Crystals that contain selenium: formation energy and transverse speed of sound

We ran PET-MAD-S 1.6 calculations in UPET 0.3.1 for 12 crystals that contain selenium. The table shows the resulting formation energy and transverse speed of sound.

| crystal | structure | formation energy (eV/atom) | transverse speed of sound (km/s) |
|---|---|---|---|
| Cd2Cu4Si2Te7Se | P1 | −0.18 | 1.74 |
| In2AgBiSe2 | I-4m2 | −0.32 | 1.43 |
| CdAg2SnSe2S2 | P1 | −0.36 | 1.30 |
| Sn4TeSe3 | Pm-3m | −0.36 | 1.99 |
| CdSnTeSe | P4/mmm | −0.42 | 1.98 |
| Sn4Se7S | R3m | −0.43 | 2.04 |
| ZnCd5TeSe5 | Cm | −0.74 | 1.74 |
| Mg6Te5Se | Cm | −1.14 | 1.94 |
| Mg3Zn3Se2S4 | P3m1 | −1.29 | 2.64 |
| Mg5Zn3Se4S4 | Cm | −1.31 | 2.58 |
| MgSe | zinc blende | −1.47 | 2.31 |
| Mg3Se2S | Imm2 | −1.54 | 2.53 |

Crystals with a higher transverse speed of sound tend to have a lower formation energy. The trend is not strict. For Sn4TeSe3 the transverse speed of sound is 1.99 km/s, for ZnCd5TeSe5 it is 1.74 km/s. So Sn4TeSe3 has the higher transverse speed of sound. But the formation energy of Sn4TeSe3 (−0.36 eV/atom) is higher than that of ZnCd5TeSe5 (−0.74 eV/atom). Likewise, Cd2Cu4Si2Te7Se does not follow the trend when set against CdAg2SnSe2S2. Its transverse speed of sound is higher (1.74 km/s versus 1.30 km/s). But its formation energy is higher (−0.18 eV/atom versus −0.36 eV/atom). Mg3Zn3Se2S4 has the highest transverse speed of sound in the table, with 2.64 km/s. CdAg2SnSe2S2 has the lowest transverse speed of sound, with 1.30 km/s. Some of these crystals are known only on paper. These calculations do not tell us which ones can be made.